### Crystals that contain indium: calculated band gaps

We calculate the band gaps of 7 crystals that contain indium with PBEsol+D3 in SIESTA 5.4.2, and the table below gives the results. All structures have already been relaxed with PBE, and we use them as they are. Unlike the other columns, the mean atomic mass follows directly from the formula.

<table>
<tr><th>crystal</th><th>structure</th><th>band gap (eV)</th><th>mean atomic mass (u)</th></tr>
<tr><td>AlGa2InSb4</td><td>Pmm2</td><td>0.00</td><td>96.04</td></tr>
<tr><td>In6As5P</td><td>Cm</td><td>0.00</td><td>91.21</td></tr>
<tr><td>Al2InSb3</td><td>P3m1</td><td>0.49</td><td>89.01</td></tr>
<tr><td>InCuSe2</td><td>I-42d</td><td>0.00</td><td>84.08</td></tr>
<tr><td>Al4In2As5P</td><td>Cm</td><td>1.17</td><td>61.93</td></tr>
<tr><td>AlIn2P3</td><td>P3m1</td><td>1.12</td><td>58.26</td></tr>
<tr><td>Ga2InP3</td><td>Cmc2_1</td><td>1.07</td><td>57.86</td></tr>
</table>

For the remaining crystals the mean band gap is 0.16 eV, while for the 4 that contain phosphorus it is 0.84 eV. Sorting the rows by band gap shows that the mean atomic mass mostly drops along the way, so a larger band gap tends to mean a lower mean atomic mass. The tendency does not hold for Al4In2As5P and Ga2InP3. Although Al4In2As5P has the larger band gap of the two, 1.17 eV against 1.07 eV, its mean atomic mass of 61.93 u is higher than the 57.86 u of Ga2InP3.